This table gives calculated volume per atom and minimum optical phonon frequency of 11 crystals that contain germanium. The calculations were done with AM05 in SIESTA.

```
crystal       structure  volume per atom (Å³)  min. optical phonon at Γ (cm⁻¹)
TaGe2Pb            Pmm2                25.461                            -81.2
Si2Ge3Pb          I-4m2                24.763                             43.4
Si2Ge3Sn          I-4m2                23.911                             63.8
SiGe              P-3m1                21.598                             61.6
Cu2HgGeS4         I-42m                19.951                             46.4
ZrPtGe     half-Heusler                19.279                            182.9
MgGeN2             P3m1                12.272                            154.1
ZrGeO4             Cmmm                11.319                            110.7
Ni3Ge        Cu3Au type                10.970                            175.5
WGeO4              Cmmm                10.493                             89.7
GeO2               Pbcn                 9.458                            178.4
```

ZrPtGe has the highest minimum optical phonon frequency in the table (182.9 cm⁻¹), and TaGe2Pb has the lowest minimum optical phonon frequency (-81.2 cm⁻¹). A larger volume per atom tends to come with a lower minimum optical phonon frequency. The trend does not always hold. ZrPtGe has a larger volume per atom than WGeO4 (19.279 Å³ against 10.493 Å³), yet its minimum optical phonon frequency is higher: 182.9 cm⁻¹ compared with 89.7 cm⁻¹.

The table reports imaginary phonon frequencies as negative numbers. Where one appears, the structure is not stable in this form.